## A table of formation energy, lattice parameter a and net spin moment per atom for crystals of space group Pmmm

Here we collect the formation energy, lattice parameter a and net spin moment per atom of 10 crystals of space group Pmmm. Every value was calculated with r2SCAN, using VASP 6.6.1.

```
crystal     formation energy (eV/atom)  a (Å)  net moment per atom (μB)
CoPdPtW                          0.116   3.75                      0.49
Fe3Ni7PdPt                      -0.120   3.66                      1.29
Ti2TaRuO8                       -2.735   3.01                      0.09
Nb3VO8                          -2.812   3.01                      0.27
TiTaNb2O8                       -2.960   2.97                      0.10
Ti2TaVO8                        -3.091   2.99                      0.16
HfTi2MoO8                       -3.112   3.10                      0.17
TiTaO4                          -3.113   3.00                      0.11
Ti2TaNbO8                       -3.124   3.02                      0.14
Hf2TiWO8                        -3.217   3.16                      0.17
```

- A larger net spin moment per atom mostly goes with a larger lattice parameter a here, although the trend is not strict.
- Ti2TaVO8 goes against this: its net spin moment per atom is larger than that of Ti2TaRuO8 (0.16 μB against 0.09 μB), yet its lattice parameter a is smaller (2.99 Å against 3.01 Å).
- No crystal here goes above the net spin moment per atom of Fe3Ni7PdPt, which is 1.29 μB, or below that of Ti2TaRuO8, which is 0.09 μB.
- On average, the net spin moment per atom is 0.13 μB for the 7 crystals that contain titanium and 0.68 μB for the rest.